Here we look at 16 crystals of the CsCl type. For each one, the bulk modulus and lattice parameter a were computed with PET-OMAD-S, using UPET, and the results are collected in the table.

```
crystal  bulk modulus (GPa)  a (Å)
GaPd                  145.1   3.06
LuZn                   73.6   3.43
SrCd                   28.2   3.97
ZrZn                  110.9   3.29
ScAg                   85.5   3.38
InPd                  126.5   3.25
YCd                    57.8   3.69
YCu                    72.4   3.42
HfOs                  217.3   3.22
BaHg                   26.6   4.10
TiNi                  161.2   2.97
TiNb                  116.2   3.22
BeNi                  178.0   2.58
ScPt                  137.2   3.26
AlNi                  155.6   2.86
ScAl                   74.4   3.34
```

There is a tendency here, though not a strict law. A higher bulk modulus generally goes with a smaller lattice parameter a. Not every pair follows this rule. HfOs has a higher bulk modulus than AlNi (217.3 GPa against 155.6 GPa), yet its lattice parameter a is larger: 3.22 Å against 2.86 Å.

Averaged over the 3 crystals that contain nickel, the bulk modulus is 164.9 GPa, compared with 97.8 GPa for the remaining crystals. The highest bulk modulus belongs to HfOs (217.3 GPa), the lowest to BaHg (26.6 GPa).